## Table of formation energy and minimum direct gap, crystals that contain arsenic

This table holds calculated formation energy and minimum direct gap for 12 crystals that contain arsenic. The method was r2SCAN, and the program was VASP.

```
crystal,structure,formation energy (eV/atom),minimum direct gap (eV)
AlGa3InSbAs4,Cm,-0.398,0.55
ScNiAs,half-Heusler,-1.096,1.35
AlGaSbAs,Cm,-0.347,0.25
KNa2AsO4,I-42m,-1.920,4.64
Li2ScAsS4,C2/m,-1.336,2.09
Al3As2P,Cmc2_1,-0.663,2.49
Ca4As2O,I4/mmm,-1.958,1.82
Na6SbAsO8,P23,-1.790,3.30
MgVAsO6,Cm,-2.181,2.54
Al2GaAs2P,Imm2,-0.597,2.09
Al3Ga2In2As7,I-4m2,-0.499,1.24
AlGaInAs3,Imm2,-0.475,0.96
```

Top of the range in formation energy: AlGaSbAs, -0.347 eV/atom. Bottom: MgVAsO6, -2.181 eV/atom. In most cases, where the minimum direct gap is larger, the formation energy is lower. Not all pairs follow the trend. Al3As2P has a larger minimum direct gap than Ca4As2O (2.49 eV vs. 1.82 eV). Its formation energy is higher, though: -0.663 eV/atom vs. -1.958 eV/atom. KNa2AsO4 and MgVAsO6 are another exception. KNa2AsO4 has the larger minimum direct gap, 4.64 eV against 2.54 eV. Yet its formation energy is higher, -1.920 eV/atom against -2.181 eV/atom.